**Crystals that contain oxygen: density, mean nearest-neighbour distance and band gap**

For 7 crystals that contain oxygen we tabulate the density, mean nearest-neighbour distance and band gap. These are computed results, obtained with PW91 using SIESTA 5.4.2. The column of mean atomic masses needs no calculation, since it comes straight from the formula.

| crystal | structure | density (g/cm³) | mean atomic mass (u) | mean nearest-neighbour distance (Å) | band gap (eV) |
|---|---|---|---|---|---|
| Ba2Au3Sb3O8 | R32 | 8.48 | 84.93 | 2.314 | 0.0 |
| ScBiO3 | R3c | 7.13 | 60.39 | 2.137 | 2.9 |
| Ba2LaTaO6 | C2/m | 6.94 | 69.05 | 2.198 | 3.5 |
| Sr3ZrHf2O9 | Cmmm | 6.59 | 57.00 | 2.244 | 3.5 |
| SnSiO4 | I4_1/amd | 5.20 | 35.13 | 1.735 | 1.5 |
| Ti2O3 | R-3c | 4.54 | 28.75 | 2.016 | 0.0 |
| TaVO5 | I4mm | 4.31 | 44.56 | 1.807 | 0.2 |

For the density, the extremes are Ba2Au3Sb3O8 (8.48 g/cm³) and TaVO5 (4.31 g/cm³), the former being the highest and the latter the lowest. There is a tendency, rather than a strict rule, for a higher mean atomic mass to accompany a higher density. The trend does not hold for Ba2LaTaO6 and ScBiO3. Although the mean atomic mass of Ba2LaTaO6 is higher (69.05 u against 60.39 u), its density of 6.94 g/cm³ is lower than the 7.13 g/cm³ of ScBiO3. Density follows directly from two quantities: the mean atomic mass and the volume per atom. Dividing the first (in u) by the second (in Å³) and multiplying by 1.6605 gives the density in g/cm³.